# Calculated ionisation energy, band gap and electron affinity of films with (100) faces

The table below lists the ionisation energy, band gap and electron affinity of 16 films with (100) faces, as calculated with HSE06@PBE in GPAW. The geometries were not optimised in this step, having previously been relaxed with PBEsol.

| crystal | crystal structure | film | ionisation energy (eV) | band gap (eV) | electron affinity (eV) |
|---|---|---|---|---|---|
| Hf2SO3(100) | – | 10 Å, S at the surface | 7.2 | 2.6 | 4.59 |
| Ag2GeS3(100) | Cmc2_1 | 17.5 Å | 6.3 | 1.9 | 4.41 |
| In3AsP2(100) | I-4m2 | 6.3 Å | 5.4 | 1.0 | 4.38 |
| Na2CdSnTe4(100) | I-42m | 8.2 Å | 6.0 | 1.7 | 4.23 |
| MgGeO3(100) | Pnma | 7.7 Å | 7.9 | 3.7 | 4.19 |
| Sn2SeS(100) | Pmn2_1 | 8.2 Å | 5.4 | 1.5 | 3.91 |
| Al2InAs2P(100) | I-4m2 | 8.1 Å | 5.6 | 1.7 | 3.91 |
| GaInTe5(100) | I-4 | 7.9 Å | 5.7 | 1.9 | 3.83 |
| MgCd2Se3(100) | I-4m2 | 4.3 Å | 6.5 | 3.0 | 3.48 |
| Zn2CdTe3(100) | I-4m2 | 8.8 Å | 5.6 | 2.4 | 3.20 |
| Si3Ge(100) | C2/m | 6.3 Å, H-capped | 5.2 | 2.0 | 3.19 |
| Si5Sn(100) | I-4m2 | 5.9 Å, H-capped | 4.9 | 1.7 | 3.19 |
| ZrHfO4(100) | Cmmm | 13.7 Å | 8.6 | 5.6 | 2.96 |
| MgSiO3(100) | C2/m | 10.3 Å | 7.9 | 5.0 | 2.88 |
| ZrSe2(100) | Pca2_1 | 13.3 Å | 4.4 | 1.7 | 2.77 |
| Sr2MgB2S6(100) | C2/m | 14.5 Å | 5.1 | 2.6 | 2.56 |

A larger band gap is, for the most part, accompanied by a higher ionisation energy. One departure concerns Sr2MgB2S6(100) and Na2CdSnTe4(100). With a band gap of 2.6 eV, Sr2MgB2S6(100) exceeds Na2CdSnTe4(100) (1.7 eV), while its ionisation energy, at 5.1 eV, is lower than that of Na2CdSnTe4(100), at 6.0 eV. The mean band gap is 4.2 eV among the 4 crystals that contain oxygen and 1.9 eV among those that do not. At the extremes of the table are ZrHfO4(100), whose band gap of 5.6 eV is the largest band gap listed, and In3AsP2(100), whose band gap of 1.0 eV is the smallest band gap.